## Films that contain germanium: calculated electron affinity, ionisation energy and band gap

We calculated the electron affinity, ionisation energy and band gap of 12 films that contain germanium with HSE06@PBE, using GPAW, and collect the results in the table below. The structures entering the calculations were taken from an earlier relaxation with r2SCAN.

<table>
<tr><th>crystal</th><th>crystal structure</th><th>film</th><th>electron affinity (eV)</th><th>ionisation energy (eV)</th><th>band gap (eV)</th></tr>
<tr><td>SiGeO4(110)</td><td>I4_1md</td><td>8.6 Å</td><td>4.859</td><td>9.82</td><td>4.96</td></tr>
<tr><td>Ge2SnN4(010)</td><td>P2_1/m</td><td>6.4 Å</td><td>5.101</td><td>6.79</td><td>1.69</td></tr>
<tr><td>SiGe(0001)</td><td>P-6m2</td><td>6.5 Å, H-capped</td><td>3.221</td><td>4.90</td><td>1.68</td></tr>
<tr><td>SiGe3(11-20)</td><td>R3m</td><td>4.0 Å, H-capped</td><td>2.521</td><td>5.31</td><td>2.78</td></tr>
<tr><td>GeTe(11-20)</td><td>R3m</td><td>8.4 Å</td><td>3.909</td><td>4.96</td><td>1.05</td></tr>
<tr><td>GeSnN2(010)</td><td>Ima2</td><td>7.7 Å</td><td>3.041</td><td>4.92</td><td>1.88</td></tr>
<tr><td>Ge2TeSe(010)</td><td>Cm</td><td>10.1 Å</td><td>3.965</td><td>5.13</td><td>1.17</td></tr>
<tr><td>Ge2SnO6(001)</td><td>C2/c</td><td>7.9 Å</td><td>5.875</td><td>8.54</td><td>2.67</td></tr>
<tr><td>SiGe4(100)</td><td>C2/m</td><td>11.5 Å, H-capped</td><td>3.309</td><td>4.88</td><td>1.57</td></tr>
<tr><td>CdGeP2(110)</td><td>I-42d</td><td>8.1 Å</td><td>4.207</td><td>5.80</td><td>1.60</td></tr>
<tr><td>Ge2SiN4(010)</td><td>P2_1/m</td><td>7.6 Å</td><td>4.454</td><td>6.72</td><td>2.26</td></tr>
<tr><td>Si3Ge(010)</td><td>Pmc2_1</td><td>13.4 Å, H-capped</td><td>3.411</td><td>4.73</td><td>1.32</td></tr>
</table>

The electron affinity ranges from 2.521 eV for SiGe3(11-20) to 5.875 eV for Ge2SnO6(001). A larger electron affinity is, for most of the crystals, accompanied by a higher ionisation energy. For Si3Ge(010) and SiGe3(11-20) the trend is reversed: Si3Ge(010) has the larger electron affinity of the two (3.411 eV against 2.521 eV), while its ionisation energy is lower (4.73 eV against 5.31 eV).